Here we collect 18 point defects in crystals that contain oxygen. For each one the table gives the defect formation energy, outward shift of the neighbours and maximum shift of a host atom, calculated with SevenNet-l3i5 using SevenNet.

```
crystal	crystal structure	defect	defect formation energy (eV)	mean outward shift of neighbours (Å)	max. shift of a host atom (Å)
ZnAlGaO4	R3m	Ga-on-Zn antisite, cell of 28 atoms	-0.06	-0.088	0.125
Mg3ZnO4	R-3m	O vacancy (next to 3 Mg and 3 Zn), cell of 31 atoms	5.18	-0.048	0.149
Li2TaNbO6	R3	Ta-on-Nb antisite, cell of 40 atoms	-1.18	-0.014	0.030
MgZnO2	P3m1	O vacancy (next to 4 Mg), cell of 31 atoms	6.47	-0.002	0.018
Zr3HfO8	Immm	O vacancy (site 3 of 3), cell of 23 atoms	6.68	0.051	0.086
TaNbO5	Pmm2	O vacancy (site 2 of 7), cell of 27 atoms	4.86	0.072	0.323
SrTiO3	cubic perovskite	Sr vacancy, cell of 39 atoms	8.15	0.080	0.080
ScAlGa6O12	P1	Sc-on-Ga antisite (site 1 of 6), cell of 40 atoms	-4.18	0.082	0.124
InGaZnO4	R3m	In-on-Ga antisite, cell of 28 atoms	1.22	0.130	0.153
ScTaO4	Cmmm	O vacancy (next to 1 Sc and 2 Ta), cell of 23 atoms	6.03	0.135	0.190
AlGaO3	R32	Ga vacancy, cell of 39 atoms	8.44	0.140	0.309
TiIrO4	P-42_1m	O vacancy (next to 1 Ir and 2 Ti), cell of 23 atoms	2.87	0.149	0.276
Ba3Ti2TaO9	P4/mmm	Ti vacancy, cell of 29 atoms	8.58	0.169	0.220
SnSiO4	P-42_1m	Sn-on-Si antisite, cell of 24 atoms	3.36	0.178	0.227
MgZn3O4	Amm2	Zn vacancy (site 1 of 2), cell of 31 atoms	5.37	0.228	0.257
LuYAl2O6	Imm2	Lu vacancy, cell of 39 atoms	11.97	0.235	0.257
NaCNO	R3m	Na vacancy, cell of 31 atoms	3.89	0.245	0.413
CeO2	I4_1/amd	Ce vacancy, cell of 29 atoms	16.32	0.324	0.437
```

The outward shift of the neighbours ranges from −0.088 Å for the Ga-on-Zn antisite in ZnAlGaO4 up to 0.324 Å for the Ce vacancy in CeO2. Crystals with a larger outward shift of the neighbours tend to have a larger maximum shift of a host atom as well, though not in every case. The tendency does not hold for the Ti vacancy in Ba3Ti2TaO9 and the O vacancy in TaNbO5. The outward shift of the neighbours of the Ti vacancy in Ba3Ti2TaO9 is 0.169 Å and that of the O vacancy in TaNbO5 is 0.072 Å, but the maximum shift of a host atom of the Ti vacancy in Ba3Ti2TaO9 (0.220 Å) is smaller than that of the O vacancy in TaNbO5 (0.323 Å). The mean outward shift of the neighbours is 0.044 Å for the 5 crystals that contain zinc and 0.142 Å for all others.